Set out below are the substitution energy, change in volume per atom and distance to the site's neighbours of 7 point defects in crystals that contain platinum. Every value was calculated with UPET 0.3.1, using PET-MAD-S 1.6.

| crystal | crystal structure | defect | substitution energy (eV) | change in volume (%) | mean distance to neighbours (Å) |
|---|---|---|---|---|---|
| Li4Ga2PdPt | R3m | Si-doped, cell of 32 atoms | −0.138 | −1.0 | 2.54 |
| Al3Pt2 | P-3m1 | In-doped, cell of 45 atoms | 1.290 | 1.2 | 2.68 |
| Al4Ni3Pt | Cmmm | Ir-doped, cell of 32 atoms | −0.021 | −0.4 | 2.72 |
| AlPt3 | Cu3Au type | Ge-doped, cell of 32 atoms | 1.940 | 0.2 | 2.77 |
| PtSb2 | Pa-3 | Ga-doped, cell of 24 atoms | 1.967 | 1.4 | 2.79 |
| GaPt6Sn | P4/mmm | As-doped, cell of 32 atoms | 1.331 | 0.1 | 2.82 |
| Ti3Pt | Pm-3n | Hf-doped, cell of 32 atoms | 0.327 | 1.0 | 2.96 |

On the whole, crystals with a larger change in volume per atom also have a higher substitution energy, though the tendency is not without exceptions. The tendency does not hold for In-doped Al3Pt2 and Ge-doped AlPt3. Although the change in volume per atom of In-doped Al3Pt2 is larger (1.2 % as against 0.2 %), its substitution energy of 1.290 eV is lower than the 1.940 eV of Ge-doped AlPt3. A similar departure is seen for Hf-doped Ti3Pt relative to As-doped GaPt6Sn: with a change in volume per atom of 1.0 % against 0.1 %, Hf-doped Ti3Pt has the larger value, and yet its substitution energy is lower, 0.327 eV compared with 1.331 eV for As-doped GaPt6Sn. No crystal in the table exceeds Ga-doped PtSb2 in substitution energy (1.967 eV), and none falls below Si-doped Li4Ga2PdPt (−0.138 eV). Each defect is treated as neutral, with its energy referred to the pure elements as the source or sink of atoms.